The table lists the maximum zone-centre phonon frequency without LO shift and bulk modulus of 10 crystals that contain oxygen, calculated with SevenNet-l3i5 in SevenNet 0.13.0. The mean atomic mass column follows directly from each formula and was not calculated. Not all of these crystals need be makeable, as calculations of this kind do not show that, and some exist only on paper.

| crystal | structure | max. phonon at Γ, no LO shift (cm⁻¹) | mean atomic mass (u) | bulk modulus (GPa) |
|---|---|---|---|---|
| Sc2SiSnO7 | Cm | 1026 | 31.70 | 117.5 |
| Zr3NbO8 | Pmm2 | 639 | 41.21 | 152.6 |
| ZrHfGe2O8 | C222 | 826 | 45.25 | 164.3 |
| K2LiOs2O6 | R-3 | 536 | 51.05 | 67.1 |
| RbLaRu2O6 | P4/mmm | 531 | 52.25 | 167.9 |
| LuY5Ta2O14 | C2/m | 902 | 54.79 | 140.6 |
| GdGaO3 | C2/m | 668 | 54.99 | 131.5 |
| La2CoO4 | I4/mmm | 577 | 57.25 | 122.5 |
| CuBi2O6 | P4_2/mnm | 528 | 64.17 | 120.7 |
| Ba3ZrSnPbO9 | Amm2 | 699 | 64.87 | 130.5 |

Sorting by bulk modulus does not bring the mean atomic mass into any clear order. Averaged over the 3 crystals that contain zirconium, the bulk modulus is 149.1 GPa. The remaining crystals average 124.0 GPa. Of all the entries, RbLaRu2O6 has the highest bulk modulus, at 167.9 GPa. The lowest bulk modulus, 67.1 GPa, is found for K2LiOs2O6.